The following table gives the band gaps of 12 crystals of space group R3m. The values are results of B3LYP calculations carried out in the unnamed plane-wave code. No relaxation was performed at this stage. The structures had already been relaxed with PBE. The mean atomic mass is not a calculated result. It follows directly from the chemical formula.

```
crystal     mean atomic mass (u)  band gap (eV)
In5AsP4                    77.29           1.01
Be3HgTe2S2                 68.37           1.99
Be3CdTe2S2                 57.35           2.62
BaCaNCl                    56.72           3.17
Ga5AsP4                    54.74           2.21
ZnBe3Te2S2                 51.47           2.97
MgBe3Te2S2                 46.33           3.09
SrCaNCl                    44.29           3.66
Al5AsP4                    33.37           2.67
Si6PbC7                    32.84           1.49
HfSi6C7                    30.79           2.16
ZrSi6C7                    24.56           1.99
```

Whether the band gap is high or low tells little about the mean atomic mass of these crystals.